# Comparison of crystals of three elements by minimum direct gap and volume per atom

Listed are 7 crystals of three elements together with their minimum direct gap and volume per atom. The numbers come from calculations with vdW-DF-cx, run in Quantum ESPRESSO 7.5.

| crystal | minimum direct gap (eV) | volume per atom (Å³) |
|---|---|---|
| ZnSO4 (F-43m) | 4.3 | 20.0 |
| PbZrO3 (Amm2) | 2.9 | 14.5 |
| KTaO3 (cubic perovskite) | 2.8 | 12.7 |
| ZrCdN2 (R-3m) | 2.2 | 12.7 |
| ZnPtF6 (R-3) | 2.1 | 12.3 |
| ZnSiN2 (R3m) | 0.7 | 10.5 |
| B4PN3 (Amm2) | 0.5 | 7.3 |

Of all entries, ZnSO4 has the largest volume per atom (20.0 Å³) and B4PN3 has the smallest volume per atom (7.3 Å³). As a rough rule in this set, the larger the minimum direct gap, the larger the volume per atom, with some pairs breaking the pattern.